## Calculated shear modulus, volume per atom, Poisson's ratio and bulk modulus for elemental crystals

The table lists the shear modulus, volume per atom, Poisson's ratio and bulk modulus of 15 elemental crystals. All values were calculated with CHGNet 0.3.0 in the chgnet package.

\begin{tabular}{lrrrrr}
\hline
crystal & structure & shear modulus (GPa) & volume per atom (Å³) & Poisson's ratio & bulk modulus (GPa) \\
\hline
C & diamond & 245.5 & 5.7 & 0.193 & 318 \\
Ni & hcp & 79.5 & 10.7 & 0.341 & 224 \\
Co & fcc & 45.8 & 10.8 & 0.332 & 121 \\
Rh & fcc & 56.0 & 14.2 & 0.386 & 227 \\
Pd & fcc & 30.6 & 15.4 & 0.411 & 161 \\
Pt & hcp & 23.7 & 15.7 & 0.449 & 225 \\
Pt & R-3m & 24.7 & 15.7 & 0.448 & 228 \\
Pt & fcc & 27.4 & 15.7 & 0.444 & 237 \\
Mo & bcc & 48.1 & 15.9 & 0.422 & 292 \\
Al & hcp & 11.8 & 16.6 & 0.401 & 56 \\
Ti & fcc & 6.0 & 17.4 & 0.465 & 83 \\
Ag & fcc & 16.8 & 18.0 & 0.394 & 74 \\
Au & fcc & 7.7 & 18.1 & 0.465 & 107 \\
Hf & fcc & 10.3 & 22.4 & 0.455 & 112 \\
Zr & fcc & 8.4 & 23.4 & 0.457 & 96 \\
\hline
\end{tabular}

The table shows a trend. Where the shear modulus is higher, the Poisson's ratio is mostly lower. The trend does not hold for Pt (R-3m) and Al. Shear modulus: 24.7 GPa for Pt (R-3m), 11.8 GPa for Al. Poisson's ratio: 0.448 for Pt (R-3m), 0.401 for Al. So Pt (R-3m) has the higher shear modulus, but its Poisson's ratio is higher.